This table summarizes band gaps of 7 crystals that contain beryllium, as computed at the r2SCAN level with VASP. No calculation enters the mean atomic mass, which is fixed by the formula.

| crystal | band gap (eV) | mean atomic mass (u) |
|---|---|---|
| BeCd3Se4 (P-43m) | 1.623 | 82.8 |
| Be4TeSe7 (F-43m) | 0.000 | 59.7 |
| Be2HgP2 (P-3m1) | 0.000 | 56.1 |
| BeSe (P4_2/mnm) | 3.343 | 44.0 |
| LiBe2Ge2 (P4/nmm) | 0.000 | 34.0 |
| Be3AsP (Pmm2) | 0.564 | 26.6 |
| Be3P2 (Ia-3) | 1.228 | 17.8 |

Crystals that contain selenium (3 in total) have a mean band gap of 1.655 eV, against 0.448 eV for the others. We see no systematic dependence of band gap on mean atomic mass here.